The band gaps reported here for 20 crystals that contain indium are calculated values. They were obtained with GPAW, using HSE06@PBE. The crystal structures were relaxed beforehand with PBEsol. The mean atomic mass is not a calculated quantity. It follows directly from the chemical formula.

| crystal | mean atomic mass (u) | band gap (eV) |
|---|---|---|
| LiInAg6S4 (I222) | 74.8 | 1.7 |
| GaIn2BAs4 (I-4) | 76.2 | 1.1 |
| Mg3In2GeO8 (Cm) | 35.9 | 3.5 |
| Al2InB3N6 (P31m) | 23.8 | 4.5 |
| In6AsP5 (P-4m2) | 76.6 | 1.1 |
| AlInAg2Te4 (I-4) | 108.5 | 1.4 |
| Al4Ga3InAs2P6 (Pm) | 48.0 | 1.9 |
| NbInGe2O8 (I-4m2) | 40.1 | 5.2 |
| Al2InAs3 (I-4m2) | 65.6 | 1.8 |
| CsInS3 (P2_1/c) | 68.8 | 3.1 |
| Al2In2SbAs3 (C2) | 78.8 | 1.1 |
| AlGa9In2N12 (P31m) | 43.8 | 2.7 |
| NbInSiGeO8 (I-4m2) | 36.4 | 5.0 |
| AlIn2B3N6 (P31m) | 31.1 | 3.2 |
| Na5InS4 (P2_1/m) | 35.8 | 3.0 |
| GaInN2 (I-42d) | 53.1 | 1.5 |
| TaInN2O (C2/m) | 68.0 | 1.8 |
| In3AsP2 (Cm) | 80.2 | 0.9 |
| Y3Al3In2N8 (Cm) | 43.1 | 2.4 |
| Ga3In3WO12 (R3) | 48.9 | 3.7 |

Where the mean atomic mass is higher, the band gap is mostly smaller. This trend is not followed by NbInGe2O8 and AlIn2B3N6. For NbInGe2O8, the mean atomic mass is 40.1 u and the band gap is 5.2 eV, while for AlIn2B3N6 they are 31.1 u and 3.2 eV. Thus the mean atomic mass of NbInGe2O8 is higher, but its band gap is larger. The tendency is also not followed by CsInS3 and Al4Ga3InAs2P6. A higher mean atomic mass is computed for CsInS3 (68.8 u) than for Al4Ga3InAs2P6 (48.0 u), whereas the band gap of CsInS3, 3.1 eV, is larger than that of Al4Ga3InAs2P6, 1.9 eV. The mean atomic mass of NbInSiGeO8 is 36.4 u, close to the 35.8 u of Na5InS4, whereas the band gap is 5.0 eV for NbInSiGeO8 and 3.0 eV for Na5InS4.